Here we look at 11 crystals that contain tellurium. The table shows their volume per atom and density. We calculated these values with PET-MAD-S 1.6+D3(BJ), using UPET 0.3.1.

```
crystal       structure  volume per atom (Å³)  density (g/cm³)
WTeSe             P-3m1                 23.03             9.38
Bi4AsTe4Cl         C2/m                 32.63             7.41
Bi4Sb2Te9          C2/m                 34.35             7.18
HgZnTe2           P-4m2                 31.21             6.93
MgHg2Te3          I-4m2                 34.23             6.54
BiSbAs2Te5Se         Cm                 30.56             6.51
GaAgTe2           I-42d                 30.19             5.95
ZnCdTe2          Pmn2_1                 31.08             5.78
Cd3Te2Se           Imm2                 32.40             5.73
SiTe2          P4_12_12                 32.52             4.82
MgTe           P4_2/mnm                 34.59             3.65
```

Does the density depend on the volume per atom here? The table gives no clear sign of it. Density is the mean atomic mass divided by the volume per atom. Take the mass in u and the volume in Å³. Then multiply by 1.6605 to get g/cm³. Let us start with the density. WTeSe has the highest density in the table, at 9.38 g/cm³. MgTe has the lowest, at 3.65 g/cm³.